### Calculated band gaps for crystals of three elements

We calculated the band gaps of 16 crystals of three elements with r2SCAN+rVV10. The calculations were run in VASP, and the results are collected in the table below. The crystal structures were relaxed beforehand with HSE06+D3, a different method from the one used for the values here. The mean atomic mass is given from the formula of each crystal. No calculation of the structure enters it.

```
crystal     structure  mean atomic mass (u)  band gap (eV)
Bi2Te2S          R-3m                141.04            0.5
La2Te2S          R-3m                113.02            1.3
Sb2TeSe2          R3m                105.81            0.6
InSbSe             Pm                105.18            1.1
Bi2S2O         P4/nmm                 99.62            1.1
ScSiTe3         P-31m                 91.17            0.8
ZrSn3Se8        P-3m1                 89.93            0.5
InSbS              Pm                 89.55            1.1
Sb5As3Se12         Pm                 89.06            0.8
SbAs3Se6       Pmc2_1                 82.04            0.6
HfW2O8          P-3m1                 61.29            4.2
MgPSe3            R-3                 58.44            2.5
C4S3Cl4           P-1                 26.00            2.2
HgH6C2         P2_1/c                 25.63            4.5
Al2Si4O11         P-1                 20.13            4.8
H7C11N         P2_1/c                  8.06            2.3
```

A mean band gap of 3.4 eV is found for the 3 crystals that contain oxygen, against 1.4 eV for all other crystals in the table. The band gap and the mean atomic mass tend to run in opposite directions here. Where the band gap is larger, the mean atomic mass is mostly lower. Compare La2Te2S with SbAs3Se6: the band gap of La2Te2S is larger (1.3 eV against 0.6 eV), while its mean atomic mass is higher (113.02 u against 82.04 u). This runs against the tendency.